Table of band gap and effective electron mass for crystals of space group Imm2

Here I collect 13 crystals of space group Imm2 and give their band gap and effective electron mass, each calculated with rev-vdW-DF2 using VASP.

```
crystal    band gap (eV)  electron mass (mₑ)
Ga2SeS              1.06                0.15
Ge4SeS3             0.41                0.26
B4PN3               1.36                0.46
WMo3Te2S6           0.34                0.55
AlB3AsN3            1.02                0.57
GaB3N4              1.47                0.58
GaB7N8              1.08                0.59
WMoTe3Se            0.61                0.62
W3MoO8              0.71                0.65
VReMo2S8            0.62                0.73
VReW2S8             0.57                0.76
Al3B5N8             2.36                0.80
ZnCdSn2O4           0.96                0.92
```

The largest band gap in the table belongs to Al3B5N8, at 2.36 eV, and the smallest to WMo3Te2S6, at 0.34 eV. The band gap and the effective electron mass do not appear to be related in any clear way here. The band gap of Ga2SeS (1.06 eV) is close to that of GaB7N8 (1.08 eV). Their effective electron masses, however, differ clearly, at 0.15 mₑ and 0.59 mₑ. If I take the 5 crystals that contain boron, their band gaps average 1.46 eV. For the rest of the table the average is 0.66 eV.